Listed below are the band gap, minimum optical phonon frequency and maximum zone-centre phonon frequency without LO shift of 9 crystals that contain strontium, as calculated in VASP with LDA. It should be kept in mind that the mean atomic mass follows from the formula and is therefore not an outcome of the calculations.

```
crystal	structure	band gap (eV)	min. optical phonon at Γ (cm⁻¹)	max. phonon at Γ, no LO shift (cm⁻¹)	mean atomic mass (u)
SrAs2O6	P-31m	3.68	135.2	743.41	37.05
SrCaTiSnO6	Pmm2	3.17	-86.2	841.52	39.03
SrGa2	P6/mmm	0.00	76.5	233.26	75.69
SrVSeO2	P4/mmm	0.00	-197.3	412.79	49.91
SrAl2Ag2	I4/mmm	0.00	41.5	313.81	71.46
SrPd2As2	I4/mmm	0.00	28.5	219.64	90.06
Sr2ZrTiO6	Fm-3m	2.40	-156.1	869.19	41.03
SrTiSnPbO6	Pmm2	2.74	-71.0	806.23	55.74
Sr3Ca2O5	C2/m	3.15	117.2	469.00	42.30
```

On the whole, the band gap is smaller where the mean atomic mass is higher. SrTiSnPbO6 departs from this tendency: its mean atomic mass is higher than that of SrVSeO2 (55.74 u against 49.91 u), yet its band gap is larger (2.74 eV against 0.00 eV). The 6 crystals that contain oxygen have a mean band gap of 2.52 eV, against 0.00 eV for the remaining crystals. It is generally the case that LDA yields band gaps smaller than those obtained by measurement. It should be borne in mind that a negative frequency in the table stands for an imaginary one, and that an imaginary frequency means the structure is not stable in the form considered.